# Crystals of space group I-4m2: mean nearest-neighbour distance and bulk modulus

UPET was used with PET-OMat-S to calculate mean nearest-neighbour distance and bulk modulus. The calculations cover 11 crystals of space group I-4m2. The table below gives the results. Mean atomic masses are taken from the chemical formulas. They are not outputs of the calculations.

<table>
<tr><th>crystal</th><th>mean nearest-neighbour distance (Å)</th><th>bulk modulus (GPa)</th><th>mean atomic mass (u)</th></tr>
<tr><td>TaNb3Si4C8</td><td>1.9662</td><td>184.48</td><td>41.8</td></tr>
<tr><td>CaCoPdP2</td><td>2.4701</td><td>109.61</td><td>53.5</td></tr>
<tr><td>Ni4CuAgSnSb</td><td>2.5906</td><td>136.50</td><td>80.8</td></tr>
<tr><td>CrMoC</td><td>1.9728</td><td>204.68</td><td>53.3</td></tr>
<tr><td>Si3GePb4C8</td><td>2.0253</td><td>138.03</td><td>67.6</td></tr>
<tr><td>GaIn5Pt3</td><td>2.7576</td><td>88.64</td><td>136.6</td></tr>
<tr><td>Zn4CdO5</td><td>2.0282</td><td>119.66</td><td>45.4</td></tr>
<tr><td>Al3Ga2SbAs4</td><td>2.5141</td><td>59.72</td><td>64.2</td></tr>
<tr><td>NbMnC</td><td>2.0301</td><td>132.20</td><td>53.3</td></tr>
<tr><td>Sc2Al4GaBN8</td><td>1.8548</td><td>179.27</td><td>24.4</td></tr>
<tr><td>Ga2TlSb3</td><td>2.7464</td><td>37.73</td><td>118.2</td></tr>
</table>

For CrMoC, the bulk modulus is 204.68 GPa. No other crystal in the table reaches this value. At the other end, Ga2TlSb3 has the lowest bulk modulus, 37.73 GPa. As a rule, the bulk modulus is lower in crystals whose mean nearest-neighbour distance is larger. The tendency does not hold for every pair. For Ni4CuAgSnSb, the mean nearest-neighbour distance is larger than for CaCoPdP2 (2.5906 Å and 2.4701 Å), but the bulk modulus is higher (136.50 GPa and 109.61 GPa).